Calculated ionisation energy and minimum direct gap of films with (11-20) faces that contain antimony

The table lists the ionisation energy and minimum direct gap of 12 films with (11-20) faces that contain antimony, calculated with LDA in SIESTA. All structures had been relaxed with PBE before these calculations.

| crystal | crystal structure | film | ionisation energy (eV) | minimum direct gap (eV) |
|---|---|---|---|---|
| Al4GaSb5(11-20) | R3m | 4.4 Å | 5.13 | 1.485 |
| Ga2InSbAs2(11-20) | P3m1 | 4.3 Å | 5.21 | 1.615 |
| Ga3InSb4(11-20) | R3m | 8.9 Å | 4.67 | 0.782 |
| GaIn2SbAs2(11-20) | P3m1 | 6.6 Å | 5.04 | 0.633 |
| Al2InSb3(11-20) | P3m1 | 6.7 Å | 4.91 | 0.403 |
| Ga3SbAsP(11-20) | P3m1 | 4.1 Å | 5.29 | 1.659 |
| InSb(11-20) | wurtzite | 7.0 Å | 5.01 | 1.102 |
| Al3SbAs2(11-20) | P3m1 | 8.3 Å | 5.16 | 1.177 |
| AlGaSbP(11-20) | R3m | 4.1 Å | 5.40 | 1.645 |
| Ga2SbAs(11-20) | R3m | 6.4 Å | 4.94 | 0.496 |
| GaInSbAs(11-20) | R3m | 4.4 Å | 5.16 | 1.504 |
| Al2GaSb3(11-20) | P3m1 | 4.4 Å | 5.10 | 1.401 |

Where the ionisation energy is higher, the minimum direct gap is mostly larger too. Compare Ga2SbAs(11-20) and Ga3InSb4(11-20). The ionisation energy is higher for Ga2SbAs(11-20) (4.94 eV) than for Ga3InSb4(11-20) (4.67 eV), while the minimum direct gap is smaller for Ga2SbAs(11-20) (0.496 eV) than for Ga3InSb4(11-20) (0.782 eV). The ionisation energy ranges from 4.67 eV for Ga3InSb4(11-20) to 5.40 eV for AlGaSbP(11-20).